The mean nearest-neighbour distance and surface energy of films with (110) faces, as calculated

The table below gives the mean nearest-neighbour distance and surface energy of 9 films with (110) faces, as calculated with PET-OMAD-S in UPET.

| crystal | crystal structure | film | mean nearest-neighbour distance (Å) | surface energy (J/m²) |
|---|---|---|---|---|
| ZnTe(110) | zinc blende | 13.0 Å | 2.60 | 0.317 |
| CdS(110) | zinc blende | 12.5 Å | 2.48 | 0.419 |
| PtRhPb4(110) | Cmme | 5.1 Å | 2.72 | 0.620 |
| GaAs(110) | zinc blende | 10.0 Å | 2.44 | 0.644 |
| HfTiN2(110) | P4/mmm | 8.7 Å | 2.11 | 1.337 |
| CdO(110) | rock salt | 8.3 Å | 2.28 | 1.343 |
| Hf3TiCN3(110) | P4mm | 11.3 Å | 2.15 | 1.500 |
| GaN(110) | rock salt | 10.5 Å | 2.04 | 1.932 |
| ZrC(110) | rock salt | 5.0 Å | 2.26 | 3.585 |

Of all crystals listed, ZrC(110) has the highest surface energy, at 3.585 J/m², and ZnTe(110) the lowest, at 0.317 J/m². Where the mean nearest-neighbour distance is larger, the surface energy is mostly lower. An exception is seen with ZrC(110) and HfTiN2(110): ZrC(110) has the larger mean nearest-neighbour distance (2.26 Å against 2.11 Å), yet its surface energy (3.585 J/m²) is higher than that of HfTiN2(110) (1.337 J/m²). A clear difference in surface energy (1.343 J/m² against 3.585 J/m²) is found between CdO(110) and ZrC(110), even though their mean nearest-neighbour distances (2.28 Å and 2.26 Å) are close.